Results for sheets that contain antimony: energy above the bulk, mean nearest-neighbour distance and band gap

Using the unnamed code with r2SCAN+rVV10, I calculated the energy above the bulk, mean nearest-neighbour distance and band gap of 8 sheets that contain antimony, as listed below.

| crystal | form | energy above the bulk (J/m²) | mean nearest-neighbour distance (Å) | band gap (eV) |
|---|---|---|---|---|
| GeBiSbTe4 | single layer | 0.34 | 2.979 | 0.556 |
| ScGe2SbS5 | single layer | 0.36 | 2.626 | 0.928 |
| SiSbTe3 | 2 layers | 0.30 | 2.592 | 1.040 |
| GeSb2Te2S2 | single layer | 0.30 | 2.781 | 1.022 |
| Bi3SbTe5Se | single layer | 0.30 | 2.975 | 1.133 |
| Bi3SbTe6 | single layer | 0.29 | 3.050 | 1.146 |
| BiSbSe3 | single layer | 0.30 | 2.855 | 0.939 |
| SnSb2Te2Se2 | single layer | 0.31 | 2.896 | 0.573 |

The band gap ranged from 0.556 eV for GeBiSbTe4 up to 1.146 eV for Bi3SbTe6. The energy above the bulk and the band gap tended to move in opposite directions: where the energy above the bulk was higher, the band gap was mostly smaller. This did not hold for ScGe2SbS5 compared with GeBiSbTe4. With a higher energy above the bulk of 0.36 J/m² against 0.34 J/m², ScGe2SbS5 still had a larger band gap, 0.928 eV against 0.556 eV.